# Films that contain titanium: mean nearest-neighbour distance and surface energy

The mean nearest-neighbour distance and surface energy of 17 films that contain titanium in this table come from PET-OMat-S calculations in UPET 0.3.1.

| crystal | crystal structure | film | mean nearest-neighbour distance (Å) | surface energy (J/m²) |
|---|---|---|---|---|
| TiNbO4(100) | Cmmm | 10.0 Å | 1.94 | 0.78 |
| Ti3MoCN(010) | Imm2 | 4.2 Å | 2.02 | 1.82 |
| TiTaC(11-20) | P3m1 | 6.1 Å | 2.07 | 2.85 |
| HfTi4N5(010) | Immm | 8.6 Å | 2.09 | 1.11 |
| HfTi2CN2(010) | Immm | 8.9 Å | 2.13 | 1.12 |
| ZrHf2Ti2N5(010) | Imm2 | 4.4 Å | 2.14 | 1.15 |
| HfTi2Nb3C6(100) | C2/m | 13.3 Å | 2.17 | 1.48 |
| Hf2TiCN2(001) | I4/mmm | 13.7 Å | 2.20 | 0.75 |
| TiRuSi(001) | Pnma | 10.9 Å | 2.45 | 2.23 |
| TiAlCoNi(110) | P4mm | 8.3 Å | 2.45 | 1.63 |
| TiPdSi2(010) | P2_1/m | 3.5 Å | 2.46 | 1.27 |
| TiNi4W(100) | C2/m | 11.6 Å | 2.53 | 2.44 |
| TiCrSb2(11-20) | P-3m1 | 6.1 Å | 2.69 | 1.15 |
| TiTaAl4(100) | P2/m | 6.0 Å | 2.72 | 1.68 |
| TiGa3(111) | Cu3Au type | 6.8 Å | 2.75 | 0.69 |
| TiAl3(111) | Cu3Au type | 6.8 Å | 2.75 | 1.08 |
| TiAu3(100) | I4/mmm | 8.5 Å | 2.77 | 1.22 |

The mean nearest-neighbour distance does not follow the surface energy in any clear way here. The surface energy is highest for TiTaC(11-20), at 2.85 J/m², and lowest for TiGa3(111), at 0.69 J/m².